Crystals of space group Cm that contain titanium: density of states near the Fermi level, mean nearest-neighbour distance and formation energy

Below are 17 crystals of space group Cm that contain titanium. For each one the table gives the density of states near the Fermi level, mean nearest-neighbour distance and formation energy, as calculated with PBEsol in VASP.

| crystal | DOS within 0.2 eV of the Fermi level (states/eV per atom) | mean nearest-neighbour distance (Å) | formation energy (eV/atom) |
|---|---|---|---|
| HfTi | 1.043 | 2.928 | 0.038 |
| Ti2FeTe3Se | 0.860 | 2.549 | -0.636 |
| Ti2TaN3 | 0.711 | 2.138 | -1.524 |
| TiAl4Co2 | 0.663 | 2.492 | -0.364 |
| Ti3Ta2CN4 | 0.586 | 2.145 | -1.226 |
| Ti2FeSeS3 | 0.556 | 2.322 | -1.186 |
| TiAlIn2SbAs3 | 0.389 | 2.540 | -0.139 |
| Ti2NiSe2S2 | 0.381 | 2.386 | -1.125 |
| TiW2Si3 | 0.381 | 2.531 | -0.389 |
| TiWN | 0.369 | 2.065 | -1.010 |
| LaScTi2O6 | 0.367 | 2.011 | -3.154 |
| Ti2FeRuO6 | 0.364 | 1.862 | -1.957 |
| ZrHf2TiN4 | 0.363 | 2.197 | -1.952 |
| Ti2FeSeO3 | 0.307 | 2.023 | -1.995 |
| LaTi2RuO6 | 0.231 | 2.002 | -2.510 |
| LaTi2SbO6 | 0.130 | 1.997 | -2.719 |
| TiW2CN2 | 0.115 | 2.147 | -0.893 |

For density of states near the Fermi level, the extremes are HfTi (1.043 states/eV per atom), with the highest value, and TiW2CN2 (0.115 states/eV per atom), with the lowest value. In most cases, the crystals with a higher density of states near the Fermi level also show a larger mean nearest-neighbour distance. Exceptions exist. Take Ti2TaN3: its density of states near the Fermi level, 0.711 states/eV per atom, is higher than that of TiW2Si3, 0.381 states/eV per atom. Yet its mean nearest-neighbour distance, 2.138 Å, is smaller than that of TiW2Si3, 2.531 Å. Likewise, the density of states near the Fermi level of LaScTi2O6 (0.367 states/eV per atom) is higher than that of TiW2CN2 (0.115 states/eV per atom), yet the mean nearest-neighbour distance of LaScTi2O6 is smaller, at 2.011 Å against 2.147 Å. Of the crystals listed, 3 contain lanthanum. Their mean density of states near the Fermi level is 0.243 states/eV per atom, while the others have a mean of 0.506 states/eV per atom.